### Results for single layers: band gap, effective electron mass and effective hole mass

For 6 single layers, the band gap, effective electron mass and effective hole mass were computed with VASP 6.6.1 using LAK. The values are collected in the table below. Relaxation of the crystal structures had been carried out with r2SCAN before the present calculations.

```json
[
  {"crystal": "In4Se3S", "band gap (eV)": 2.3, "electron mass (mₑ)": 0.227, "hole mass (mₑ)": 3.72},
  {"crystal": "PbBi2Te4", "band gap (eV)": 1.4, "electron mass (mₑ)": 0.121, "hole mass (mₑ)": 0.27},
  {"crystal": "Sc5BiTe7Se2", "band gap (eV)": 1.1, "electron mass (mₑ)": 0.618, "hole mass (mₑ)": 0.37},
  {"crystal": "PbSb2Te4", "band gap (eV)": 1.0, "electron mass (mₑ)": 0.116, "hole mass (mₑ)": 0.27},
  {"crystal": "BiSb5Te7Se2", "band gap (eV)": 0.9, "electron mass (mₑ)": 0.138, "hole mass (mₑ)": 0.42},
  {"crystal": "BiAs5Te7Se2", "band gap (eV)": 0.6, "electron mass (mₑ)": 0.162, "hole mass (mₑ)": 0.34}
]
```

Within this set, In4Se3S shows the largest band gap and BiAs5Te7Se2 the smallest. No clear relation between effective hole mass and band gap emerges from this table.